Computed density and lattice parameter c across crystals of space group P31m that contain sulfur

Calculations with PBEsol+D3 in SIESTA give the density and lattice parameter c of 7 crystals of space group P31m that contain sulfur, collected in the table below.

```
crystal	density (g/cm³)	c (Å)
Cd6Se5S	5.7	6.894
Cd5HgSeS5	5.6	6.694
Zn6Te3SeS2	5.3	6.681
Cd6SeS5	5.1	6.692
ZnCd5SeS5	5.0	6.654
MgCd5S6	4.5	6.620
Mg5CdS6	2.6	6.473
```

Where the density is higher, the lattice parameter c is mostly larger too. Not every pair fits. With a density of 5.3 g/cm³, Zn6Te3SeS2 is ahead of Cd6SeS5 at 5.1 g/cm³, but its lattice parameter c of 6.681 Å is smaller than the 6.692 Å of Cd6SeS5. Cd6Se5S tops the list for lattice parameter c with 6.894 Å, while Mg5CdS6 comes last with 6.473 Å.